Calculated with r2SCAN in GPAW, the minimum direct gap and formation energy of 8 crystals that contain aluminium are summarized in the following table. Unlike the other columns, the mean atomic mass is obtained from the formula rather than from the calculations.

```
crystal            minimum direct gap (eV)  formation energy (eV/atom)  mean atomic mass (u)
Sc3Al2InN6 (Pmm2)                    1.436                     -1.4263                    32
RbAlF4 (P4/mbm)                      8.337                     -3.6228                    31
YAl3InN5 (Imm2)                      1.992                     -1.0152                    35
AlIn3As2N2 (C2)                      0.301                     -0.3293                    69
Al2Sn2O7 (C2/m)                      2.548                     -2.1788                    37
Al6PN5 (Cm)                          1.273                     -1.2619                    22
Al3InO6 (Cm)                         4.288                     -2.7565                    29
LaTa2AlS8 (C2)                       1.243                     -1.2951                    65
```

The minimum direct gap ranges from 0.301 eV for AlIn3As2N2 to 8.337 eV for RbAlF4. With few exceptions, the minimum direct gap is smaller where the formation energy is higher. For YAl3InN5 and LaTa2AlS8, the trend does not hold: the formation energy is -1.0152 eV/atom for YAl3InN5 and -1.2951 eV/atom for LaTa2AlS8, whereas the minimum direct gap is 1.992 eV and 1.243 eV, respectively, so the minimum direct gap of YAl3InN5 is larger. The 4 crystals that contain nitrogen have a mean minimum direct gap of 1.250 eV, compared with 4.104 eV for the rest.